We calculated the formation energy, Young's modulus and elastic constant C12 of 19 crystals of space group P3m1 with PET-OMAD-S+D3(BJ), running the calculations in UPET 0.3.1. The table gathers the results.

```
crystal      formation energy (eV/atom)  Young's modulus (GPa)  C12 (GPa)
Ga2InSb3                        −0.0243                   59.6      33.97
Al2Ga5InS8                      −0.7529                   58.7      35.53
GaInSb2                         −0.0046                   56.4      36.04
Cd3Te2S                         −0.3621                   38.7      38.84
Zn3Te2S                         −0.4365                   67.4      41.47
ZnHgSe2                         −0.3366                   49.7      47.82
MgZn5Te3S3                      −0.6389                   63.6      49.32
AlGaIn4As6                      −0.1630                   71.2      49.91
AlIn2AsP2                       −0.2145                   79.6      49.92
Zn2Cd2TeS3                      −0.5613                   49.8      50.60
MgCdHgS3                        −0.7948                   40.1      54.04
ZnHgS2                          −0.5203                   57.4      55.17
W2Mo2TeSe6S                     −0.6134                  116.1      55.79
ZnCd2HgS4                       −0.5842                   48.1      57.01
W2Mo2TeS7                       −0.9271                  125.0      64.36
Zn2NCl                          −0.3381                   41.8      83.24
Hf2Si3C5                        −0.0997                  131.5      99.01
Si4SnC5                          0.0036                  357.3     107.24
YScGaN3                         −1.4386                  229.8     141.80
```

Start by finding the ends of the range. Si4SnC5 has the highest formation energy in the table, 0.0036 eV/atom, and YScGaN3 has the lowest formation energy, −1.4386 eV/atom. It is worth checking whether elastic constant C12 and formation energy are related. In this table they show no clear connection. If we take only the crystals that contain sulfur, there are 10 of them, and their mean formation energy is −0.6191 eV/atom. The remaining ones come to −0.2906 eV/atom.